Calculations with PBEsol in VASP 6.6.1 supply the net spin moment per atom, mean nearest-neighbour distance and density of states near the Fermi level of the 6 crystals of space group I4_1md shown below.

| crystal | net moment per atom (μB) | mean nearest-neighbour distance (Å) | DOS within 0.2 eV of the Fermi level (states/eV per atom) |
|---|---|---|---|
| NbMnN | 0.0 | 2.00 | 0.57 |
| CeAlSi | 0.3 | 2.66 | 2.00 |
| CeAlGe | 0.3 | 2.69 | 2.10 |
| V2SO2 | 0.4 | 1.95 | 0.76 |
| V2SeO2 | 0.5 | 1.98 | 0.83 |
| V2TeO2 | 0.6 | 2.02 | 0.87 |

The highest density of states near the Fermi level in the table belongs to CeAlGe (2.10 states/eV per atom). The lowest is that of NbMnN (0.57 states/eV per atom). In general, a higher density of states near the Fermi level is accompanied by a larger mean nearest-neighbour distance, though the relation is not strict. Compare V2SO2 and NbMnN: the density of states near the Fermi level is higher for V2SO2 (0.76 states/eV per atom against 0.57 states/eV per atom), whereas the mean nearest-neighbour distance of V2SO2 is smaller (1.95 Å against 2.00 Å). This does not follow the tendency. Of the crystals listed, 3 contain vanadium. Their mean density of states near the Fermi level is 0.82 states/eV per atom, compared with 1.56 states/eV per atom for the others. The series V2SO2 0.76 states/eV per atom, V2SeO2 0.83 states/eV per atom, V2TeO2 0.87 states/eV per atom differs in one element only, taken successively down a group, and the density of states near the Fermi level grows with each step.